### A table of mean nearest-neighbour distance, elastic constant C33 and Young's modulus for crystals that contain oxygen

For 10 crystals that contain oxygen I computed the mean nearest-neighbour distance, elastic constant C33 and Young's modulus with r2SCAN in the unnamed plane-wave code. The table gives the results. Unlike the other columns, the mean atomic mass follows directly from the formula.

| crystal | structure | mean atomic mass (u) | mean nearest-neighbour distance (Å) | C33 (GPa) | Young's modulus (GPa) |
|---|---|---|---|---|---|
| BeSO4 | I-4 | 17.51 | 1.4972 | 103.06 | 82.3 |
| ScZnAlO4 | R3m | 28.76 | 1.9258 | 315.15 | 199.1 |
| Ca2ZrTiO6 | P4/mmm | 31.52 | 2.1243 | 354.65 | 254.4 |
| Y2AlGaO6 | R3 | 37.05 | 1.9657 | 144.75 | 222.0 |
| AlInO3 | R32 | 37.96 | 1.9702 | 317.98 | 251.5 |
| CsScMo2O8 | P-3m1 | 41.48 | 1.9095 | 26.41 | 47.6 |
| Y2O3 | P-3m1 | 45.16 | 2.2702 | 183.30 | 139.4 |
| ZnSnO3 | R32 | 46.42 | 2.0262 | 268.86 | 164.5 |
| GaInO3 | R-3 | 46.51 | 1.9827 | 296.74 | 214.0 |
| La2MnCdO6 | R-3 | 54.12 | 2.0332 | 235.12 | 115.7 |

Crystals with a higher elastic constant C33 mostly have a higher Young's modulus as well. This does not hold for ZnSnO3 and Y2AlGaO6. With 268.86 GPa against 144.75 GPa, ZnSnO3 has the higher elastic constant C33, yet its Young's modulus is lower: 164.5 GPa against 222.0 GPa. The mean Young's modulus is 224.2 GPa for the 3 crystals that contain aluminium and 145.4 GPa for the remaining ones.